All 14 crystals of space group C2/c in the table were calculated in Quantum ESPRESSO with PBEsol, and the density, mean nearest-neighbour distance, effective electron mass and band gap given are the resulting values.

| crystal | density (g/cm³) | mean nearest-neighbour distance (Å) | electron mass (mₑ) | band gap (eV) |
|---|---|---|---|---|
| Y2ZrO5 | 5.2 | 2.11 | 2.4 | 4.3 |
| NbAg3O4 | 6.7 | 1.97 | 1.9 | 0.9 |
| Li2CO3 | 2.1 | 1.49 | 1.8 | 5.1 |
| AlCuW2O8 | 7.8 | 1.87 | 1.5 | 0.9 |
| CdSe2O5 | 4.9 | 1.78 | 0.8 | 3.0 |
| SbO2 | 6.6 | 2.01 | 0.8 | 2.2 |
| Sc2Ge2O7 | 4.2 | 1.81 | 0.6 | 4.4 |
| SiO2 | 2.2 | 1.62 | 0.5 | 5.7 |
| RbLiF2 | 3.5 | 2.07 | 0.5 | 6.4 |
| CaSi2O5 | 3.7 | 1.73 | 0.5 | 5.0 |
| Y2Ge2O7 | 4.7 | 1.84 | 0.4 | 4.0 |
| NaCdBO3 | 4.5 | 1.73 | 0.4 | 2.0 |
| Ga2Ge2O7 | 5.0 | 1.76 | 0.3 | 2.8 |
| CaSn2O5 | 5.3 | 2.01 | 0.3 | 1.6 |

Averaged over the 3 entries that contain germanium, the effective electron mass comes to 0.4 mₑ, against 1.0 mₑ for the remaining crystals. The table shows no clear relationship between the effective electron mass and the mean nearest-neighbour distance.